Each row of the table below is one of 17 crystals that contain selenium. The columns give the formation energy and mean nearest-neighbour distance, which we calculated with PBE+D3(BJ) in VASP 6.6.1.

| crystal | structure | formation energy (eV/atom) | mean nearest-neighbour distance (Å) |
|---|---|---|---|
| Sb3TeSe2 | P-3m1 | -0.169 | 2.89 |
| Sn4TeSe2S5 | Pm | -0.412 | 2.64 |
| HfW3Se4S4 | P-6m2 | -0.846 | 2.50 |
| Sb4Se3S3 | Pmn2_1 | -0.319 | 2.60 |
| ZrMo3Te5Se3 | Pm | -0.442 | 2.65 |
| NbW3SeS7 | Pm | -0.951 | 2.42 |
| W4Se3S5 | P3m1 | -0.789 | 2.45 |
| VWSe4 | P-3m1 | -0.623 | 2.51 |
| HfWSe4 | P-6m2 | -0.793 | 2.60 |
| MoSeS | R3m | -0.840 | 2.44 |
| Sn2TeSe3 | P-3m1 | -0.293 | 2.79 |
| WMo3Te5Se3 | Pm | -0.300 | 2.65 |
| VSn2Se4S2 | C2/m | -0.454 | 2.55 |
| MoTeSe | P-3m1 | -0.448 | 2.60 |
| Nb2Mo2Se3S5 | P3m1 | -0.941 | 2.46 |
| ZrSn3Se5S3 | Pm | -0.656 | 2.62 |
| YNbSe4 | P-6m2 | -0.902 | 2.72 |

As a rule, a higher formation energy went along with a larger mean nearest-neighbour distance in this table. The rule was a tendency, and it had exceptions. The trend did not hold for every pair. VSn2Se4S2 had the higher formation energy (-0.454 eV/atom against -0.902 eV/atom), yet its mean nearest-neighbour distance (2.55 Å) was smaller than that of YNbSe4 (2.72 Å). The highest formation energy in the table belonged to Sb3TeSe2, with -0.169 eV/atom, and the lowest to NbW3SeS7, with -0.951 eV/atom.